The following table contains the calculated net spin moment per atom, surface energy and work function for 6 films with (110) faces. All values were obtained with PBEsol in GPAW 26.7.0.

```
crystal       crystal structure    film  net moment per atom (μB)  surface energy (J/m²)  work function (eV)
NiAg(110)             CsCl type   8.5 Å                     0.191                  1.452               4.808
NiPt(110)                P4/mmm  11.4 Å                     0.534                  2.410               5.414
MnRh2Sn(110)            Heusler   6.6 Å                     1.098                  1.641               4.592
AlFeCo2(110)            Heusler   6.0 Å                     1.221                  2.611               4.889
Co(110)                     fcc  11.0 Å                     1.680                  2.919               4.562
FeCo3(110)                 Pmmm   4.0 Å                     1.890                  2.534               5.065
```

The surface energy tended to be higher where the net spin moment per atom was larger, with some exceptions. Compared with NiPt(110), MnRh2Sn(110) had a larger net spin moment per atom (1.098 μB against 0.534 μB) but a lower surface energy (1.641 J/m² against 2.410 J/m²), contrary to the trend. A mean surface energy of 2.688 J/m² was found for the 3 crystals that contain cobalt, against 1.834 J/m² for the others.